## Maximum shift of a host atom, density of states near the Fermi level and outward shift of the neighbours for a set of point defects in crystals that contain molybdenum

This table gives the maximum shift of a host atom, density of states near the Fermi level and outward shift of the neighbours of 8 point defects in crystals that contain molybdenum, as obtained from GFN1-xTB calculations carried out in tblite.

```
crystal    crystal structure                                            defect  max. shift of a host atom (Å)  DOS within 0.4 eV of the Fermi level (states/eV per atom)  mean outward shift of neighbours (Å)
TaMo3Se8               P-6m2        Se vacancy (site 3 of 4), cell of 35 atoms                          0.288                                                      0.330                                −0.212
NbW2MoS8                P3m1         S vacancy (site 3 of 8), cell of 35 atoms                          0.155                                                      0.283                                −0.111
TaWMo2S8                Imm2         S vacancy (site 2 of 4), cell of 23 atoms                          0.145                                                      0.345                                −0.101
NbMoS4                   R3m                      Nb vacancy, cell of 23 atoms                          0.087                                                      0.489                                −0.001
VWMo2S8                   Cm  W-on-Mo antisite (site 1 of 2), cell of 24 atoms                          0.033                                                      0.419                                −0.023
TaWMo2Se8              P-6m2                W-on-Mo antisite, cell of 36 atoms                          0.038                                                      0.291                                −0.038
NbWMo2S8                P3m1        Mo vacancy (site 1 of 2), cell of 35 atoms                          0.105                                                      0.483                                 0.038
TiMoSe2S2              P-6m2                S-on-Mo antisite, cell of 24 atoms                          0.546                                                      0.737                                −0.013
```

Looking down the table, one sees that the density of states near the Fermi level mostly follows the outward shift of the neighbours: crystals with a larger outward shift of the neighbours usually have a higher density of states near the Fermi level. The trend does not hold for the Mo vacancy in NbWMo2S8 and the S-on-Mo antisite in TiMoSe2S2. Although the Mo vacancy in NbWMo2S8 has the larger outward shift of the neighbours of the two (0.038 Å against −0.013 Å), its density of states near the Fermi level is lower than that of the S-on-Mo antisite in TiMoSe2S2 (0.483 states/eV per atom against 0.737 states/eV per atom). Averaged over the 3 crystals that contain tantalum, the density of states near the Fermi level is 0.322 states/eV per atom. For the others, the mean is 0.482 states/eV per atom.